This section collects electron mean free path at 300 K and basal-plane product of resistivity and mean free path for 13 crystals that contain tungsten. The values are results of PBEsol calculations carried out with the unnamed plane-wave code.

| crystal | electron mean free path at 300 K (nm) | basal-plane product of resistivity and mean free path (×10⁻¹⁶ Ω m²) |
|---|---|---|
| Ta2W (P-3m1) | 7 | 6.1 |
| NbWMo2 (P4/mmm) | 20 | 7.4 |
| W4Mo (R-3m) | 16 | 7.7 |
| CuRuW2 (I4/mmm) | 3 | 8.4 |
| TaW2 (CdI2 type) | 24 | 8.6 |
| TaW2Mo (P4mm) | 23 | 8.6 |
| TiWGe2 (P4mm) | 7 | 9.2 |
| Nb2W2CN (P4mm) | 7 | 10.2 |
| W2SiB (P-6m2) | 3 | 11.3 |
| HfWC2 (P-3m1) | 3 | 13.6 |
| WGe2 (I4/mmm) | 8 | 27.6 |
| WGe (WC type) | 19 | 28.2 |
| WMoSi2Ge2 (P4mm) | 27 | 55.7 |

The mean electron mean free path at 300 K is 9 nm for the crystals outside the group of 4 that contain molybdenum, and 22 nm within that group. For these crystals, knowing the basal-plane product of resistivity and mean free path says little about the electron mean free path at 300 K.